## Table of change in volume per atom and distance to the site's neighbours for point defects in crystals that contain selenium

This table records the change in volume per atom and distance to the site's neighbours calculated for 20 point defects in crystals that contain selenium. GPAW was used with PBEsol throughout.

| crystal | crystal structure | defect | change in volume (%) | mean distance to neighbours (Å) |
|---|---|---|---|---|
| Pb4SeS3 | Pmmm | Sb-doped, cell of 32 atoms | 0.39 | 3.04 |
| Ge2SnTe2Se | P3m1 | 12.5% B | -0.59 | 2.97 |
| Pb3SeS2 | P-3m1 | As-doped, cell of 24 atoms | -0.60 | 2.94 |
| TeSe5 | P1 | 20% Br | 6.40 | 2.94 |
| Ge2TeSe | Cm | 25% Bi, −1% biaxial strain in the (010) plane | -0.28 | 2.91 |
| Zn3CdTe2Se2 | Cmm2 | Sb-doped, cell of 32 atoms | 0.56 | 2.88 |
| Cd3Se2S | P3m1 | 25% Br | 4.07 | 2.87 |
| Zn2SeS | R3m | Sb-doped, cell of 28 atoms | 3.28 | 2.77 |
| Zr2Sn2Se3S5 | Cm | Cl-doped, cell of 24 atoms | 1.57 | 2.76 |
| Cd3Te2Se | Imm2 | 25% Sb | -0.68 | 2.75 |
| MgSc2Se4 | I4_1/amd | Cl-doped, cell of 28 atoms | -0.60 | 2.73 |
| ZnCdTeSe | Pmm2 | 25% Bi | 3.39 | 2.72 |
| ZrSiSe | P4/nmm | P-doped, cell of 24 atoms | -0.93 | 2.66 |
| InCuSe2 | I-42d | Te-doped, cell of 32 atoms | 1.27 | 2.65 |
| Ti2SeS | Imm2 | 25% Te | 3.28 | 2.62 |
| MgZn2CdSe4 | Pm | 12.5% Ga | 1.40 | 2.57 |
| LiGaSeS | Pmn2_1 | 25% As | -0.12 | 2.51 |
| Zn2Cd2SeS3 | P3m1 | 16.7% P | -0.26 | 2.47 |
| Ga2Cu2SeS3 | C2 | 12.5% Pd | 0.71 | 2.39 |
| Zn6SeS5 | P3m1 | 6.67% P | 0.06 | 2.30 |

The distance to the site's neighbours ranged from 2.30 Å for Zn6SeS5 with 6.67% P to 3.04 Å for Sb-doped Pb4SeS3. The change in volume per atom and the distance to the site's neighbours appeared unrelated across the table. The 6 crystals that contain tellurium had a mean distance to the site's neighbours of 2.86 Å, the others one of 2.66 Å.